For this table we took 9 crystals that contain titanium and ran WC calculations in SIESTA to get their net spin moment per atom and volume per atom. The mean atomic mass in the table was not a calculated result. It followed directly from the formula.

| crystal | structure | net moment per atom (μB) | volume per atom (Å³) | mean atomic mass (u) |
|---|---|---|---|---|
| TiVO4 | Cmmm | 0.167 | 10.062 | 27 |
| Ti3VO8 | C2/m | 0.083 | 10.185 | 27 |
| Ti2VWO8 | Cmmm | 0.232 | 10.542 | 38 |
| Ti2NbSnO8 | Imm2 | 0.000 | 11.356 | 36 |
| TiMnPb2O6 | P4/mmm | 0.301 | 11.715 | 61 |
| TiCrPb2O6 | P4/mmm | 0.200 | 11.733 | 61 |
| TiCo | CsCl type | 0.333 | 12.711 | 53 |
| La3Sc2TiO9 | Cmmm | 0.033 | 12.829 | 47 |
| TiAg | CsCl type | 0.520 | 16.980 | 78 |

As a tendency rather than a strict rule, the crystals with the larger volumes per atom also had the higher mean atomic masses. Take La3Sc2TiO9 and TiMnPb2O6. La3Sc2TiO9 had a larger volume per atom (12.829 Å³ vs. 11.715 Å³) but a lower mean atomic mass (47 u vs. 61 u), which went against the trend.

These calculations could not show whether every one of these crystals can actually be made. Some exist only on paper.